Calculated bulk modulus, shear modulus and transverse speed of sound of crystals that contain oxygen

The data set covers 9 crystals that contain oxygen. For each of them it gives the bulk modulus, shear modulus and transverse speed of sound, calculated with MACE-MPA-0 using MACE.

<table>
<tr><th>crystal</th><th>structure</th><th>bulk modulus (GPa)</th><th>shear modulus (GPa)</th><th>transverse speed of sound (km/s)</th></tr>
<tr><td>Ca8Bi3SbO2</td><td>Amm2</td><td>43.91</td><td>32</td><td>2.565</td></tr>
<tr><td>Na2Li2B2O5</td><td>P1</td><td>55.85</td><td>26</td><td>3.401</td></tr>
<tr><td>Zn2GeO4</td><td>I-42d</td><td>113.98</td><td>39</td><td>2.772</td></tr>
<tr><td>Zr2Hf3SnO2</td><td>C2</td><td>140.88</td><td>55</td><td>2.340</td></tr>
<tr><td>CaMgCr4O8</td><td>F-43m</td><td>147.08</td><td>52</td><td>3.565</td></tr>
<tr><td>Ba2ZrTaO6</td><td>Fm-3m</td><td>147.35</td><td>75</td><td>3.222</td></tr>
<tr><td>Ba2HfNbO6</td><td>R-3m</td><td>156.60</td><td>82</td><td>3.360</td></tr>
<tr><td>HfGeO4</td><td>I4_1/amd</td><td>198.73</td><td>77</td><td>3.232</td></tr>
<tr><td>WO3</td><td>ReO3 type</td><td>208.14</td><td>113</td><td>4.105</td></tr>
</table>

- Sorting by bulk modulus brings out a trend: the shear modulus is mostly higher where the bulk modulus is higher, even if not in every case.
- Against this tendency, Na2Li2B2O5 has a higher bulk modulus than Ca8Bi3SbO2 (55.85 GPa against 43.91 GPa) but a lower shear modulus (26 GPa against 32 GPa).
- The highest bulk modulus in the table belongs to WO3, at 208.14 GPa, and the lowest to Ca8Bi3SbO2, at 43.91 GPa.